Bulk modulus, formation energy, mean nearest-neighbour distance and shear modulus of crystals of space group Pm

The bulk modulus, formation energy, mean nearest-neighbour distance and shear modulus of 8 crystals of space group Pm are collected here. Each value is the result of a calculation with PET-OMat-S in UPET 0.3.1.

```
crystal	bulk modulus (GPa)	formation energy (eV/atom)	mean nearest-neighbour distance (Å)	shear modulus (GPa)
Mg3ZnCdTe5	35.33	-0.7063	2.7752	13.4
Zr4AsP7	118.96	-0.9493	2.6173	80.3
CoNiCuAgSn4	85.02	-0.0567	2.6035	28.7
Al3Ga3Co2Pt2	134.03	-0.5679	2.4774	61.6
NiPt4Mo2Si5	180.52	-0.4688	2.4398	70.8
Co3PdSi4	175.18	-0.5053	2.3003	81.5
In8As3N5	80.06	0.0822	2.2827	31.4
CrMo3CN3	341.65	-0.4101	2.1236	180.7
```

There is a broad trend in the table. A larger mean nearest-neighbour distance tends to go with a lower formation energy, though not in every case. CoNiCuAgSn4 and Co3PdSi4 go against this. Although CoNiCuAgSn4 has the larger mean nearest-neighbour distance of the two (2.6035 Å and 2.3003 Å), its formation energy of -0.0567 eV/atom is higher than the -0.5053 eV/atom of Co3PdSi4.

The mean nearest-neighbour distance alone does not settle the formation energy. Co3PdSi4 and In8As3N5 are close in mean nearest-neighbour distance (2.3003 Å, 2.2827 Å) yet differ clearly in formation energy (-0.5053 eV/atom, 0.0822 eV/atom). Among these crystals, In8As3N5 has the highest formation energy (0.0822 eV/atom) and Zr4AsP7 the lowest formation energy (-0.9493 eV/atom). These are calculated crystals, and the calculations do not show that all of them can be made. Some have never existed outside of paper.